The table lists net spin moments per atom for 10 crystals that contain oxygen, calculated with r2SCAN in VASP 6.6.1. A prior relaxation with PBE+U supplies the structures used here. The formula alone fixes the mean atomic mass, so no calculation enters that column.

| crystal | net moment per atom (μB) | mean atomic mass (u) |
|---|---|---|
| Ca2NiSn2O7 (P-42_1m) | 0.0 | 40.7 |
| CsFeBO3 (P2_12_12_1) | 0.0 | 41.3 |
| CrTlSi2O6 (C222) | 0.0 | 40.9 |
| Fe2Co3RuO8 (Cm) | 0.1 | 37.0 |
| ScCrInO5 (Cmc2_1) | 0.2 | 36.5 |
| MnAl2BiO6 (R3) | 0.4 | 41.4 |
| RbNiGeO4 (Pna2_1) | 0.4 | 40.1 |
| MgV2O4 (I4_1/a) | 0.6 | 27.2 |
| Li2VCrO4 (C2/c) | 0.6 | 22.6 |
| Li4Ti3Mn5O16 (Cm) | 0.7 | 25.1 |

As a rule, where the net spin moment per atom is larger, the mean atomic mass is lower. Compare MnAl2BiO6 with Ca2NiSn2O7: the net spin moment per atom of MnAl2BiO6 is larger at 0.4 μB (against 0.0 μB), but its mean atomic mass of 41.4 u is higher than the 40.7 u of Ca2NiSn2O7.

Some of these crystals exist only on paper. Whether each can be made lies outside what these calculations show.